# Calculated change in volume per atom and distance to the site's neighbours for point defects in crystals that contain titanium

This table holds calculated change in volume per atom and distance to the site's neighbours for 9 point defects in crystals that contain titanium. The method is PET-OMAD-S, and the program is UPET 0.3.1.

\begin{tabular}{lrrrr}
\hline
crystal & crystal structure & defect & change in volume (\%) & mean distance to neighbours (Å) \\
\hline
TiTa4VC4 & C2/m & 12.5\% Mo & -0.956 & 2.1041 \\
TiMo3C2N2 & P-3m1 & 12.5\% O & -0.247 & 2.1820 \\
Ti2Ta3C5 & C2/m & 11.1\% Nb & 0.053 & 2.2138 \\
TiMo3N4 & P-3m1 & 25\% S & 10.257 & 2.4158 \\
Ti3Co3SiGe2 & P-6 & Ga-doped, cell of 27 atoms & 0.111 & 2.4777 \\
TiVSiGe & Pm & Zn-doped, −0.8\% biaxial strain in the (010) plane, cell of 24 atoms & -0.090 & 2.7290 \\
TiNbAl6 & C2/m & 16.7\% Zn & -0.981 & 2.7918 \\
TiAl & Pmmm & Ga-doped, cell of 24 atoms & -0.226 & 2.8434 \\
Ti2ZnPd & P4/mmm & Pt-doped, −1\% biaxial strain in the (001) plane, cell of 32 atoms & -0.025 & 2.8914 \\
\hline
\end{tabular}

The distance to the site's neighbours ranges from 2.1041 Å for TiTa4VC4 with 12.5% Mo up to 2.8914 Å for Pt-doped Ti2ZnPd. The change in volume per atom and the distance to the site's neighbours vary here without any clear connection.